**Calculated maximum atomic spin moments of crystals of three elements**

Listed here are 11 crystals of three elements together with their maximum atomic spin moments, which were computed with PBEsol using GPAW. Each structure entered these calculations after a prior relaxation with PBE. The mean atomic mass listed in the table is not a result of the calculations but follows directly from the chemical formula.

```
crystal	max. spin moment of an atom (μB)	mean atomic mass (u)
Ca4MnS5 (P-6m2)	4.3	37.55
CaMg4Mn (P-6m2)	4.0	32.04
Mn2TeS (P-6m2)	3.8	67.38
Mn2PBr (R-3m)	3.6	55.19
CrGa2Fe (P4/mmm)	2.6	61.82
FePtAs (P-62m)	2.6	108.62
ZnCoO2 (P3m1)	2.5	39.08
Nb3VO8 (Cmmm)	1.9	38.14
VAl3O6 (R3)	1.8	22.79
NbVO4 (Imm2)	1.5	34.64
AlNi2Cu3 (Pm)	0.3	55.83
```

The maximum atomic spin moment and the mean atomic mass show no clear relation to each other in this table.